## Sommerfeld coefficient, maximum lasting d-shell moment and maximum instantaneous d-shell moment for a set of crystals that contain boron

For this part of the work we calculated the Sommerfeld coefficient, maximum lasting d-shell moment and maximum instantaneous d-shell moment of 18 crystals that contain boron, using PBEsol+DMFT as implemented in w2dynamics 1.1.5 on the bands of Quantum ESPRESSO 7.5, and the results are collected in the table below. All calculations start from structures that had previously been relaxed with PBEsol. The DMFT results are for the paramagnetic state at 600 K. We list the mean atomic mass only for reference, since it follows from the chemical formula and not from the calculations.

\begin{tabular}{lrrrr}
\hline
crystal & Sommerfeld coefficient γ (mJ/(K²·mol of atoms)) & max. lasting moment of a d shell (μB) & max. instantaneous moment of a d shell (μB) & mean atomic mass (u) \\
\hline
Fe6Ge2B (P-62m) & 28.00 & 1.6 & 2.196 & 54.6 \\
Mn3B4 (Immm) & 9.06 & 1.2 & 2.181 & 29.7 \\
Mn5B2 (C2/c) & 5.47 & 0.9 & 2.168 & 42.3 \\
MnB (I4\_1/amd) & 11.78 & 1.1 & 2.149 & 32.9 \\
MnB (Cmcm) & 9.01 & 1.1 & 2.148 & 32.9 \\
Fe6SiGeB (P-6) & 24.56 & 1.5 & 2.136 & 49.6 \\
MnCrB2 (I-4m2) & 4.96 & 1.0 & 2.123 & 32.1 \\
Fe6Si2B (P-62m) & 20.32 & 1.4 & 2.087 & 44.7 \\
Fe5B2 (C2/c) & 10.04 & 1.2 & 2.087 & 43.0 \\
CrB2 (P6/mmm) & 4.40 & 0.8 & 2.035 & 24.5 \\
MnFeB (P4/mbm) & 6.30 & 0.6 & 2.028 & 40.5 \\
MnCrB2 (P2/c) & 3.27 & 0.7 & 2.010 & 32.1 \\
MnFeB (P4/nbm) & 5.89 & 0.7 & 1.993 & 40.5 \\
Fe2B (I4/mcm) & 11.80 & 0.9 & 1.929 & 40.8 \\
CrB (I4\_1/amd) & 1.46 & 0.2 & 1.861 & 31.4 \\
FeCo3B4 (Pm) & 3.86 & 0.6 & 1.763 & 34.5 \\
VB (Cmcm) & 0.89 & 0.1 & 1.760 & 30.9 \\
Co5B2 (C2/c) & 8.33 & 0.5 & 1.517 & 45.2 \\
\hline
\end{tabular}

Of all the entries, Fe6Ge2B shows the largest Sommerfeld coefficient, namely 28.00 mJ/(K²·mol of atoms), and VB the smallest, namely 0.89 mJ/(K²·mol of atoms). Looking across the table, the Sommerfeld coefficient and the maximum lasting d-shell moment mostly move together, so that a larger Sommerfeld coefficient usually comes with a larger maximum lasting d-shell moment. Against this trend, Co5B2 combines a larger Sommerfeld coefficient than CrB2 (8.33 mJ/(K²·mol of atoms) versus 4.40 mJ/(K²·mol of atoms)) with a maximum lasting d-shell moment that is smaller (0.5 μB versus 0.8 μB). For the rest of the table the mean Sommerfeld coefficient is 5.86 mJ/(K²·mol of atoms), whereas for the 8 crystals that contain iron it is 13.85 mJ/(K²·mol of atoms).